Computed density of states near the Fermi level and defect formation energy for a set of point defects in crystals that contain tungsten

The density of states near the Fermi level and defect formation energy in this table belong to 18 point defects in crystals that contain tungsten and result from calculations with r2SCAN in GPAW 26.7.0.

| crystal | crystal structure | defect | DOS within 0.4 eV of the Fermi level (states/eV per atom) | defect formation energy (eV) |
|---|---|---|---|---|
| W3MoSi8 | Cmmm | Mo-on-W antisite (site 1 of 2), cell of 36 atoms | 0.1 | -0.5 |
| Al10WMo | P312 | W-on-Al antisite (site 2 of 5), cell of 36 atoms | 0.3 | 1.0 |
| Ir2RuWO8 | Cmm2 | Ir vacancy (site 2 of 2), cell of 23 atoms | 0.4 | 1.2 |
| ReWO6 | Cmmm | O vacancy (site 6 of 6), cell of 23 atoms | 0.3 | 4.2 |
| W2B | I4/mcm | W vacancy, cell of 23 atoms | 0.5 | 2.7 |
| TaWSi4 | Cmmm | Si-on-W antisite, cell of 36 atoms | 0.2 | 4.2 |
| TiWSi4 | F222 | W vacancy, cell of 35 atoms | 0.3 | 2.8 |
| W | bcc | B interstitial, cell of 33 atoms | 0.4 | 2.3 |
| IrWO5 | Amm2 | Ir-on-W antisite, cell of 28 atoms | 0.3 | 5.5 |
| WSi2 | I4/mmm | W vacancy, cell of 26 atoms | 0.1 | 2.6 |
| TiW | CsCl type | Ti-on-W antisite, cell of 32 atoms | 1.4 | 0.0 |
| TaWMo2P4 | Amm2 | Mo vacancy (site 1 of 2), cell of 23 atoms | 0.3 | 2.2 |
| TaWMoSi6 | Cm | W-on-Si antisite (next to 2 Mo, 5 Si and 3 Ta), cell of 27 atoms | 0.2 | 2.9 |
| WSiC2 | R3m | W vacancy, cell of 27 atoms | 0.3 | 2.3 |
| Ta2W | P4/mmm | W vacancy, cell of 23 atoms | 0.9 | 3.2 |
| W3MoSi7Ge | Pmm2 | Ge-on-Si antisite (site 1 of 5), cell of 24 atoms | 0.1 | 0.7 |
| WMo3N4 | P-6m2 | N vacancy (next to 6 Mo), cell of 31 atoms | 0.4 | 1.6 |
| WMo2C3 | P-6m2 | H interstitial, cell of 25 atoms | 0.2 | 0.5 |

The defect formation energy ranges from -0.5 eV for the Mo-on-W antisite in W3MoSi8 up to 5.5 eV for the Ir-on-W antisite in IrWO5. The defect formation energy and the density of states near the Fermi level show no clear relation in this table. The mean defect formation energy is 3.6 eV for the 3 crystals that contain oxygen and 1.9 eV for the rest. Each defect carries no charge. Atoms that enter or leave the crystal come from or go to the pure elements.